In the following table, 18 crystals with the cubic perovskite structure are compared by their maximum zone-centre phonon frequency without LO shift and band gap. These values come from calculations with PBEsol in GPAW.

\begin{tabular}{lrr}
\hline
crystal & max. phonon at Γ, no LO shift (cm⁻¹) & band gap (eV) \\
\hline
KMgF3 & 471 & 7.16 \\
KCaF3 & 429 & 6.23 \\
RbCaBr3 & 215 & 4.04 \\
CaHfO3 & 648 & 3.60 \\
YAlO3 & 806 & 2.79 \\
KTaO3 & 532 & 2.08 \\
CaTiO3 & 590 & 1.89 \\
MgTiO3 & 642 & 1.68 \\
KNbO3 & 478 & 1.51 \\
TlPbI3 & 102 & 1.01 \\
RbGeBr3 & 84 & 0.22 \\
SrAuH3 & 1002 & 0.00 \\
CsHgCl3 & 225 & 0.00 \\
CsCdI3 & 114 & 0.00 \\
BaRuO3 & 490 & 0.00 \\
CsHfF3 & 370 & 0.00 \\
PbGeO3 & 586 & 0.00 \\
KNbH3 & 1434 & 0.00 \\
\hline
\end{tabular}

For this set of crystals, the band gap does not follow the maximum zone-centre phonon frequency without LO shift in any obvious way. Looking at the maximum zone-centre phonon frequency without LO shift, the two ends of the range are KNbH3 with 1434 cm⁻¹ and RbGeBr3 with 84 cm⁻¹.